## Table: density, mean nearest-neighbour distance and formation energy for crystals of space group Pnma

Below are 12 crystals of space group Pnma with their density, mean nearest-neighbour distance and formation energy, as calculated in MACE 0.3.16 with MACE-MPA-0. The mean atomic mass is simply derived from the formula, so it does not depend on the calculations.

```
crystal  mean atomic mass (u)  density (g/cm³)  mean nearest-neighbour distance (Å)  formation energy (eV/atom)
CeNiSn                 105.84            8.205                                 2.72                       -0.59
NiSn                    88.70            8.656                                 2.57                       -0.19
Na2O                    20.66            2.489                                 2.38                       -1.24
CoMoSi                  60.99            8.210                                 2.34                       -0.51
Ni2Si                   48.49            7.351                                 2.33                       -0.56
Y2O3                    45.16            5.689                                 2.29                       -3.59
PbZrO3                  69.28            7.867                                 2.22                       -2.59
HfVC                    80.48            9.706                                 2.10                       -0.47
NaTaO3                  50.39            6.884                                 2.09                       -2.81
FeCo2B                  46.13            8.013                                 2.06                       -0.22
MgGeO3                  28.99            5.055                                 1.94                       -2.18
Na3PO4                  20.49            2.389                                 1.82                       -2.32
```

Of all crystals in the table, HfVC has the highest density (9.706 g/cm³) and Na3PO4 the lowest density (2.389 g/cm³). There is a rough trend that the mean atomic mass is higher where the density is higher. HfVC and CeNiSn go the other way. Although the density of HfVC (9.706 g/cm³) is higher than that of CeNiSn (8.205 g/cm³), the mean atomic mass of HfVC (80.48 u) is lower than that of CeNiSn (105.84 u). CeNiSn is the less dense of the two even though its atoms are heavier. The reason is that they take up more room, with a volume per atom of 21.420 Å³ against 13.769 Å³ for HfVC. CeNiSn and CoMoSi have nearly the same density (8.205 g/cm³ and 8.210 g/cm³), but clearly different mean atomic masses (105.84 u and 60.99 u).